## Minimum direct gaps for crystals that contain oxygen

The table holds calculated minimum direct gaps. It covers 7 crystals that contain oxygen. The method is revPBE, and the program is FLEUR. The crystal structures were relaxed with PBE before these calculations. The column of mean atomic mass comes from the chemical formula alone.

\begin{tabular}{lrr}
\hline
crystal & mean atomic mass (u) & minimum direct gap (eV) \\
\hline
BaCaSn2O6 (P4/mmm) & 51 & 1.70 \\
Pb2ClOF (Cmme) & 97 & 2.81 \\
HfSiO4 (I4\_1/amd) & 45 & 5.70 \\
ScNbO4 (P-4m2) & 34 & 2.16 \\
GaInO3 (R-3) & 47 & 1.78 \\
BaSrTi2O6 (Fm-3m) & 42 & 1.82 \\
TiSnPb2O6 (Pmm2) & 68 & 1.93 \\
\hline
\end{tabular}

Sorting by mean atomic mass gives no clear order in minimum direct gap.